## Crystals of space group Cm that contain sulfur: calculated density, band gap and mean nearest-neighbour distance

Calculations were carried out with VASP at the r2SCAN+rVV10 level for 15 crystals of space group Cm that contain sulfur. The density, band gap and mean nearest-neighbour distance obtained are listed below.

```
crystal     density (g/cm³)  band gap (eV)  mean nearest-neighbour distance (Å)
ZrNbMo4S12            4.680           0.00                                 2.42
Hg2SeS                7.739           0.00                                 2.59
NbMoS4                4.711           0.00                                 2.42
TaWS4                 7.291           0.00                                 2.43
Mg2CdGeS4             3.988           0.00                                 2.53
Al3PSeS2              2.623           1.96                                 2.30
Sb4Te3S3              5.535           0.75                                 2.75
WMoSe2S2              7.140           0.96                                 2.45
VSn2Se5S              5.414           0.00                                 2.50
ZnPb3Se2S2            6.149           1.08                                 2.57
Sn8TeS7               5.208           0.78                                 2.65
Sn2Se3S               5.480           1.05                                 2.65
Mo4Se7S               6.573           0.94                                 2.50
MoSn2Se3S3            5.185           0.16                                 2.52
ReWMoS6               6.753           0.00                                 2.39
```

For the 8 entries that contain selenium, the band gap averages 0.77 eV. The remaining entries average 0.22 eV. No systematic dependence of the mean nearest-neighbour distance on the band gap can be discerned from these data.